### Point defects in crystals that contain selenium: computed maximum atomic spin moment, gap between filled and empty levels and change in volume per atom

Each row is one of 10 point defects in crystals that contain selenium. The columns hold the maximum atomic spin moment, gap between filled and empty levels and change in volume per atom. We calculated them in the unnamed code with r2SCAN+D3(BJ).

| crystal | crystal structure | defect | max. spin moment of an atom (μB) | gap between filled and empty levels (eV) | change in volume (%) |
|---|---|---|---|---|---|
| LaGaSe2O | Pca2_1 | Ge-doped, cell of 40 atoms | 0.172 | 0.342 | 0.3 |
| SiSe2 | Ibam | Sb-doped, cell of 48 atoms | 0.195 | 0.536 | 1.2 |
| Cu3PSe4 | I-42m | Mo-doped, cell of 40 atoms | 0.856 | 0.189 | 0.8 |
| WMo3Se3S5 | Pm | Fe-doped, cell of 24 atoms | 2.381 | 0.047 | −0.3 |
| ZrHf3Se3S5 | Cm | V-doped, cell of 24 atoms | 1.268 | 0.000 | −2.2 |
| GaSe | P6_3/mmc | Fe-doped, cell of 32 atoms | 3.649 | 0.070 | −0.1 |
| MoSe2 | P6_3/mmc | 25% V | 1.090 | 0.018 | −0.2 |
| WSe2 | P6_3/mmc | Ge-doped, cell of 54 atoms | 0.214 | 0.153 | 1.0 |
| InBi3Se6 | Cm | Hf-doped, cell of 30 atoms | 0.107 | 0.000 | −0.3 |
| Al4Se3S | P3m1 | Zn-doped, cell of 32 atoms | 0.068 | 0.000 | −0.7 |

There is no clear link between the maximum atomic spin moment and the change in volume per atom here. Of all crystals here, Fe-doped GaSe has the largest maximum atomic spin moment: 3.649 μB. Zn-doped Al4Se3S has the smallest maximum atomic spin moment: 0.068 μB.